For 13 crystals of space group Cmcm, the table gives the density of states near the Fermi level, formation energy and mean nearest-neighbour distance as calculated with LDA. The calculations were run in VASP 6.6.1.

| crystal | DOS within 0.2 eV of the Fermi level (states/eV per atom) | formation energy (eV/atom) | mean nearest-neighbour distance (Å) |
|---|---|---|---|
| NiB | 0.273 | -0.31 | 1.920 |
| Li2NiAs2 | 0.211 | -0.49 | 2.469 |
| Ni2W | 0.436 | -0.13 | 2.492 |
| HfSi2 | 0.214 | -0.67 | 2.540 |
| PtWSi | 0.610 | -0.02 | 2.552 |
| TiWSi | 0.762 | -0.17 | 2.572 |
| Na2NiAs2 | 0.235 | -0.37 | 2.582 |
| TaWSi | 0.528 | 0.04 | 2.621 |
| Rh2W | 0.798 | -0.24 | 2.650 |
| Ir2W | 0.582 | -0.31 | 2.684 |
| Pt2W | 0.421 | -0.37 | 2.712 |
| SrSi | 0.387 | -0.55 | 2.821 |
| BaGe | 0.335 | -0.65 | 2.978 |

Looking at the formation energy column, TaWSi comes out on top with 0.04 eV/atom and HfSi2 at the bottom with -0.67 eV/atom. Across most of the table, the crystals with a higher formation energy are also the ones with a higher density of states near the Fermi level. One exception is TaWSi compared with Rh2W: its formation energy is higher, 0.04 eV/atom against -0.24 eV/atom, but its density of states near the Fermi level of 0.528 states/eV per atom is lower than the 0.798 states/eV per atom of Rh2W. If only the 7 crystals that contain tungsten are considered, the mean formation energy is -0.17 eV/atom. The remaining crystals give a mean of -0.51 eV/atom.